The following table collects calculated minimum direct gap and mean nearest-neighbour distance for 7 single layers. We obtain them with GFN1-xTB in tblite.

| crystal | minimum direct gap (eV) | mean nearest-neighbour distance (Å) |
|---|---|---|
| Cu2IBr | 3.586 | 2.602 |
| Ag2IBr | 2.937 | 2.826 |
| W3TeSe5 | 2.027 | 2.540 |
| W3MoSeS7 | 1.897 | 2.427 |
| Mo3TeS5 | 1.309 | 2.482 |
| Zr2Se3S | 0.740 | 2.608 |
| ZrPtSe4 | 0.369 | 2.580 |

In this table, the mean nearest-neighbour distance and the minimum direct gap show no clear relation. Of all entries, Ag2IBr has the largest mean nearest-neighbour distance, at 2.826 Å, and W3MoSeS7 the smallest mean nearest-neighbour distance, at 2.427 Å. With 2.602 Å and 2.608 Å, Cu2IBr and Zr2Se3S almost match in mean nearest-neighbour distance, yet they reach a minimum direct gap of 3.586 eV and 0.740 eV.